A comparison of formation energy and bulk modulus across crystals that contain tellurium

The formation energy and bulk modulus of 12 crystals that contain tellurium are given in the table below. None of these values is measured: each was calculated with PET-OMAD-S in UPET.

| crystal | structure | formation energy (eV/atom) | bulk modulus (GPa) |
|---|---|---|---|
| Sr4TeSe3 | Pm-3m | −1.9647 | 46 |
| Sr3PbTe4 | Pm-3m | −1.3961 | 35 |
| K2Li2TeS | Imma | −1.1414 | 21 |
| Zn4TeSeS2 | R3m | −0.6365 | 63 |
| Be7HgTe2Se6 | Amm2 | −0.5864 | 67 |
| Li3VTe4 | P-43m | −0.5411 | 7 |
| Mg2ZnHgTe4 | Cm | −0.5295 | 38 |
| MgSn2PbTe4 | Imma | −0.4207 | 43 |
| Ga2Tl2Te3Se | Cmmm | −0.3740 | 27 |
| Pt2TeS | P2_1/m | −0.2912 | 74 |
| GaInHgTe4 | I-4 | −0.2576 | 29 |
| Pt4Te3S | I-42m | −0.1503 | 91 |

The formation energy and the bulk modulus do not appear to be related in any obvious way here. The formation energy is highest for Pt4Te3S, at −0.1503 eV/atom, and lowest for Sr4TeSe3, at −1.9647 eV/atom.